## Calculated mean nearest-neighbour distance, density of states near the Fermi level and work function for films with (110) faces

This table holds calculated mean nearest-neighbour distance, density of states near the Fermi level and work function for 11 films with (110) faces. The method was PBEsol, run in VASP.

```
crystal        crystal structure                     film  mean nearest-neighbour distance (Å)  DOS within 0.2 eV of the Fermi level (states/eV per atom)  work function (eV)
Rh(110)                      fcc                   13.4 Å                               2.6117                                                        1.5                4.78
PtIr4(110)                  I4/m                    8.6 Å                               2.6258                                                        1.2                5.26
NbRh(110)                 P4/mmm                   10.0 Å                               2.7147                                                        1.0                4.44
YAg(110)               CsCl type                   10.1 Å                               2.9749                                                        0.8                3.36
W(110)                         –   13 Å, W at the surface                               2.6881                                                        0.6                4.94
LiMg2Pt(110)             Heusler                    4.5 Å                               2.6514                                                        0.5                3.58
Al4Ni(110)                  I4/m                   17.3 Å                               2.5306                                                        0.5                4.40
NaBi(110)                      –  14 Å, Na at the surface                               3.2652                                                        0.5                3.15
ZrTiCN(110)               P4/mmm                    6.7 Å                               2.1456                                                        0.3                3.12
Mg2Sn(110)          antifluorite                    7.1 Å                               2.8912                                                        0.2                4.17
TiTaNbC3(110)               I4mm                    8.8 Å                               2.1053                                                        0.2                3.80
```

NaBi(110) has the largest mean nearest-neighbour distance in the table, at 3.2652 Å. TiTaNbC3(110) has the smallest mean nearest-neighbour distance, at 2.1053 Å. Knowing the mean nearest-neighbour distance of a crystal here does not help to guess its density of states near the Fermi level. PtIr4(110) has a mean nearest-neighbour distance of 2.6258 Å, and LiMg2Pt(110) one of 2.6514 Å. That is nearly the same. Yet the density of states near the Fermi level is 1.2 states/eV per atom for PtIr4(110) and 0.5 states/eV per atom for LiMg2Pt(110).